**Minimum direct gaps for a set of crystals of three elements**

This table gives the minimum direct gaps of 14 crystals of three elements. The figures were calculated, using WC within FLEUR. Before these calculations, the structures were relaxed using PBEsol, which is not the method used for the values here. The mean atomic mass in the table is not a calculated result. It follows directly from the chemical formula.

```
crystal                   mean atomic mass (u)  minimum direct gap (eV)
ZnPbTe2 (P-4m2)                         131.94                     1.23
ZrNiSn (half-Heusler)                    89.54                     0.89
SnPbO3 (P4mm)                            74.78                     2.16
CaCd2P2 (P-3m1)                          65.37                     0.84
HfSnO4 (Cmmm)                            60.20                     2.31
Hf3SiO8 (P-4m2)                          57.63                     1.89
CdSnO3 (Pnma)                            55.82                     0.91
KTaO3 (cubic perovskite)                 53.61                     2.75
AlBAs2 (R3m)                             46.91                     0.51
SrTiO3 (P4mm)                            36.70                     2.28
SnSiO4 (I4_1md)                          35.13                     2.36
MgTiO3 (R-3)                             24.03                     3.63
Ca2RuH6 (Fm-3m)                          20.81                     2.39
AlHO2 (Pa-3)                             15.00                     5.45
```

The minimum direct gap and the mean atomic mass tend to move in opposite directions: a larger minimum direct gap mostly goes with a lower mean atomic mass. Compare SnPbO3 with AlBAs2. The minimum direct gap is 2.16 eV for SnPbO3 and 0.51 eV for AlBAs2, so SnPbO3 has the larger minimum direct gap, but its mean atomic mass is higher: 74.78 u against 46.91 u. If we separate out the 9 crystals that contain oxygen, their mean minimum direct gap comes to 2.64 eV, compared with 1.17 eV for the rest.